## Maximum atomic spin moment and work function of films with (111) faces

GPAW calculations with PBE supplied the maximum atomic spin moment and work function of the 12 films with (111) faces tabulated below. Relaxed structures served as input, obtained beforehand with PBEsol.

```
crystal         crystal structure                     film  max. spin moment of an atom (μB)  work function (eV)
Co3W2Si4(111)                   –    9 Å, W at the surface                               0.3                 4.3
Ni2Au3(111)                     –  12 Å, Ni at the surface                               0.7                 4.8
Ni(111)                       fcc                    8.0 Å                               0.7                 5.1
FeRu(111)                       –   8 Å, Ru at the surface                               1.2                 5.1
AlCo3(111)             Cu3Au type                    8.1 Å                               1.5                 4.8
Co(111)                         –   8 Å, Co at the surface                               1.7                 5.0
CoPt(111)                       –   8 Å, Pt at the surface                               1.8                 5.3
CoPd(111)                       –   9 Å, Co at the surface                               2.0                 4.8
Fe9Pt5Ru6(111)                  –  11 Å, Ru at the surface                               2.6                 5.2
Fe2Co3Si4(111)                  –   9 Å, Fe at the surface                               2.7                 4.0
Fe6AuPt(111)                    –   8 Å, Au at the surface                               2.7                 4.9
Fe3Pt(111)             Cu3Au type                    8.5 Å                               2.8                 4.9
```

The maximum atomic spin moment gives little guide to the work function here. Of the crystals listed, Fe3Pt(111) has the largest maximum atomic spin moment, 2.8 μB, and Co3W2Si4(111) the smallest, 0.3 μB. Averaged over the 5 crystals that contain iron, the maximum atomic spin moment is 2.4 μB, against 1.2 μB for the rest.